Volume per atom, formation energy and density computed for crystals that contain antimony

For 20 crystals that contain antimony, the table reports volume per atom, formation energy and density as obtained from calculations with PBE. These calculations were carried out in the unnamed plane-wave code. Mean atomic masses are fixed by the composition. They do not depend on the calculations.

```
crystal,structure,mean atomic mass (u),volume per atom (Å³),formation energy (eV/atom),density (g/cm³)
Y4Sb2Te3,P-43m,109.1,41.1,-0.77,4.412
InAu2Sb2,I4/mmm,150.5,26.7,0.05,9.341
GaIn2Sb2P,P3m1,95.6,30.9,-0.14,5.141
YCd4SbS4,P4/mmm,78.9,25.3,-0.64,5.175
SrSbO3,cubic perovskite,51.5,15.0,-1.90,5.691
Al5GaSb6,P31m,77.9,30.1,-0.16,4.299
AlGaSbAs,Pm,73.3,26.7,-0.26,4.555
AlGa3Sb4,Cm,90.4,30.0,-0.16,4.996
GeSb2Te2S2,Imm2,90.8,31.5,-0.06,4.780
Al7Sb3As3P,P1,57.8,25.7,-0.35,3.738
AuSb4,Ccce,136.8,27.6,0.10,8.236
Ga3InSb2P2,R3m,78.7,26.7,-0.21,4.890
CrSb2,I4/mcm,98.5,20.5,0.16,7.978
KSbS2,R-3m,56.2,26.6,-0.70,3.505
In2AuSb3,P-3m1,132.0,27.6,-0.02,7.949
Al3Ga2Sb2As3,R3m,68.9,26.1,-0.29,4.377
Y2Ni2BiSb,R3m,104.3,22.1,-0.80,7.827
Na3SbSeS3,R3m,45.7,24.8,-0.76,3.061
Ga4SbAs2P,Cm,72.7,24.5,-0.29,4.934
AuSbS3,C2/c,83.0,23.6,-0.02,5.834
```

- In most cases, a higher density goes with a higher mean atomic mass.
- The trend does not hold for SrSbO3 relative to Y4Sb2Te3. The density is higher for SrSbO3 (5.691 g/cm³) than for Y4Sb2Te3 (4.412 g/cm³). The mean atomic mass of SrSbO3 (51.5 u) is nonetheless lower than that of Y4Sb2Te3 (109.1 u).
- The lower density of Y4Sb2Te3 follows from the room its atoms occupy. Its volume per atom is 41.1 Å³, against 15.0 Å³ for SrSbO3. The heavier atoms of Y4Sb2Te3 do not offset this.
- A mean density of 7.840 g/cm³ is found for the 4 crystals that contain gold. The other crystals give a mean of 4.960 g/cm³.
- At 9.341 g/cm³, the density of InAu2Sb2 is the highest in the set. At 3.061 g/cm³, that of Na3SbSeS3 is the lowest.

The densities here are likely slightly too low. PBE usually gives volumes a little larger than measured.